For 10 films that contain arsenic, the surface energy and mean nearest-neighbour distance were calculated with PET-OMat-S. The calculations were done in UPET 0.3.1. The table shows the results.

| crystal | crystal structure | film | surface energy (J/m²) | mean nearest-neighbour distance (Å) |
|---|---|---|---|---|
| CaPd2As2(100) | I4/mmm | 6.4 Å | 0.68 | 2.6002 |
| LaRh2As2(100) | P4/nmm | 8.7 Å | 0.88 | 2.5801 |
| TaAs(110) | I4_1md | 7.3 Å | 1.87 | 2.5689 |
| AlGa2As3(11-20) | P3m1 | 6.1 Å | 0.64 | 2.4712 |
| CeNi2As2(100) | I4/mmm | 8.0 Å | 1.07 | 2.4597 |
| TiAlPdAs(100) | Pmn2_1 | 3.6 Å | 1.06 | 2.4328 |
| Ni2AsI(11-20) | P-6m2 | 7.5 Å | 0.28 | 2.4081 |
| Fe2As(100) | P4/nmm | 9.2 Å | 1.37 | 2.3874 |
| NiAs2(001) | Pnnm | 8.9 Å | 0.96 | 2.2993 |
| Ga3AsN2(100) | I-4m2 | 3.5 Å | 0.37 | 1.9571 |

I could not find a clear trend between the surface energy and the mean nearest-neighbour distance in this table. TaAs(110) has a surface energy of 1.87 J/m². This is the highest surface energy in the table. Ni2AsI(11-20) has the lowest surface energy, at 0.28 J/m².